Crystals that contain vanadium: degree of spin polarisation near the Fermi level and maximum atomic spin moment

Quantum ESPRESSO calculations with LDA gave the degree of spin polarisation near the Fermi level and maximum atomic spin moment of the 9 crystals that contain vanadium set out in the table. Before these calculations, all structures were relaxed with rev-vdW-DF2. The mean atomic mass given in the table is simply taken from the formula of each crystal.

```
crystal    structure  degree of spin polarisation (%)  mean atomic mass (u)  max. spin moment of an atom (μB)
V2Ge2Te5       P-3m1                               96                    98                             1.929
VSn2S6         P-3m1                               84                    53                             1.012
VCrTe4          P2/m                               67                   102                             2.567
VMnBr2N2       P-6m2                               27                    49                             4.096
V2SbTe2     P6_3/mmc                               22                    96                             1.103
VMoTe4         P-6m2                               13                   110                             0.669
VCrSe2S2        P3m1                               11                    54                             0.344
VWS4           P-6m2                                8                    61                             0.155
Ti2VSe4S2       P3m1                                6                    59                             0.626
```

There is a general tendency in the table for a higher degree of spin polarisation near the Fermi level to go with a larger maximum atomic spin moment, although it does not hold for every pair. V2Ge2Te5 goes against this: its degree of spin polarisation near the Fermi level is higher than that of VMnBr2N2 (96 % against 27 %), yet its maximum atomic spin moment is smaller (1.929 μB against 4.096 μB). The degree of spin polarisation near the Fermi level is highest for V2Ge2Te5 (96 %) and lowest for Ti2VSe4S2 (6 %).